The density, mean nearest-neighbour distance and maximum zone-centre phonon frequency without LO shift given below for 12 crystals of space group P3m1 that contain selenium were obtained from PET-OMat-S calculations performed with UPET 0.3.1. Unlike the other columns, the mean atomic mass is obtained from the formula alone and not from the calculations.

```
crystal,density (g/cm³),mean nearest-neighbour distance (Å),mean atomic mass (u),"max. phonon at Γ, no LO shift (cm⁻¹)"
Mg2SeS,2.66,2.500,40,320
MgZn2SeS2,3.70,2.391,50,340
FeCu2Se2S,5.56,2.328,62,297
MnCdTeSe,6.36,2.832,93,160
Cd2Pb2SeS3,5.32,2.693,102,266
MgHg2Se2S,7.58,2.780,103,218
Cd5HgTeSe5,5.72,2.706,107,180
ZnHgPbSe3,6.32,2.660,118,182
HgPbSeS,6.39,2.719,130,223
MgPb3Te2Se2,5.54,2.923,132,256
Hg8Te3SeS4,7.32,2.655,137,230
MgPb5Te3Se3,5.78,2.929,140,244
```

MgZn2SeS2 shows the highest maximum zone-centre phonon frequency without LO shift of all entries, 340 cm⁻¹. At the other end of the range lies MnCdTeSe, with 160 cm⁻¹. On the whole, the density tends to be lower where the maximum zone-centre phonon frequency without LO shift is higher. Hg8Te3SeS4 and Cd5HgTeSe5 provide a counterexample. The maximum zone-centre phonon frequency without LO shift of Hg8Te3SeS4 is higher (230 cm⁻¹ against 180 cm⁻¹), but the density of Hg8Te3SeS4 is higher (7.32 g/cm³ against 5.72 g/cm³). The 7 crystals that contain sulfur have a mean maximum zone-centre phonon frequency without LO shift of 271 cm⁻¹, compared with 204 cm⁻¹ for the remainder.